We calculated the effective electron mass and elastic constant C11 of 10 crystals of space group F-43m with PBEsol in GPAW and list the results below.

| crystal | electron mass (mₑ) | C11 (GPa) |
|---|---|---|
| ZnTeO4 | 0.29 | 69 |
| Si7GeC8 | 0.31 | 381 |
| CsRbSnBr6 | 0.32 | 18 |
| MgAl4CdO8 | 0.34 | 252 |
| Si7SnC8 | 0.37 | 356 |
| SiGeO4 | 0.47 | 162 |
| Si7PbC8 | 0.51 | 345 |
| GeCO4 | 0.56 | 180 |
| HfGeO4 | 0.76 | 118 |
| CsKPdF6 | 2.67 | 26 |

CsKPdF6 has the largest effective electron mass in the table, at 2.67 mₑ, and ZnTeO4 the smallest, at 0.29 mₑ. Knowing the effective electron mass of a crystal in this set says little about its elastic constant C11. Along the series Si7GeC8 0.31 mₑ, Si7SnC8 0.37 mₑ, Si7PbC8 0.51 mₑ, only one element changes, moving down a group, and the effective electron mass rises at each step.